Each of the 13 films that contain titanium in the table has its mean nearest-neighbour distance and surface energy from a calculation with PET-OMAD-S, run in UPET.

```
crystal,crystal structure,film,mean nearest-neighbour distance (Å),surface energy (J/m²)
Ti2Ag(110),I4/mmm,4.0 Å,2.7279,1.8
TiMo3CN(100),Imm2,8.5 Å,2.0425,2.2
TiTaC2(11-20),R-3m,6.2 Å,2.0563,3.8
TiC(001),rock salt,12.9 Å,2.1125,2.0
TiSi3C4(11-20),P3m1,6.3 Å,1.8350,2.3
TiW7(010),Cmmm,11.2 Å,2.6851,3.3
ZrTi4N5(001),I4/m,8.7 Å,2.0519,1.3
Ti2InNi2(100),P4_2/mnm,6.8 Å,2.4578,1.9
Hf3TiC2N2(110),P4mm,11.4 Å,2.1579,1.5
TiAlCu2(110),P4mm,6.2 Å,2.4840,1.7
ZrTiW2C4(010),C2/m,7.8 Å,2.0862,3.2
Ti2W3(100),C2/m,6.4 Å,2.5839,3.4
ZrTi7N4(010),Amm2,10.5 Å,2.0430,2.2
```

The mean nearest-neighbour distance does not follow the surface energy in any clear way within this set. For the surface energy, the mean is 3.3 J/m² over the 3 crystals that contain tungsten and 2.1 J/m² over all others.